Calculated values of lattice parameter c and mean nearest-neighbour distance are given for 6 crystals of space group P4/mnc. The calculations used MACE-MPA-0 in MACE.

```
crystal,c (Å),mean nearest-neighbour distance (Å)
K2SnI6,12.27,3.10
K2SnBr6,11.17,2.84
Rb2SnCl6,10.60,2.70
K2SnCl6,10.61,2.66
Na2SnCl6,9.07,2.56
Ag2SnCl6,8.14,2.52
```

The mean nearest-neighbour distance of K2SnI6 is the largest in the table, at 3.10 Å, and that of Ag2SnCl6 the smallest, at 2.52 Å. Where the lattice parameter c is larger, the mean nearest-neighbour distance is mostly larger too. K2SnCl6 and Rb2SnCl6 run against this: K2SnCl6 has the larger lattice parameter c (10.61 Å against 10.60 Å), yet its mean nearest-neighbour distance is smaller, 2.66 Å against 2.70 Å. Along the series K2SnCl6 2.66 Å, K2SnBr6 2.84 Å, K2SnI6 3.10 Å, where one element moves down its group, the mean nearest-neighbour distance rises at every step.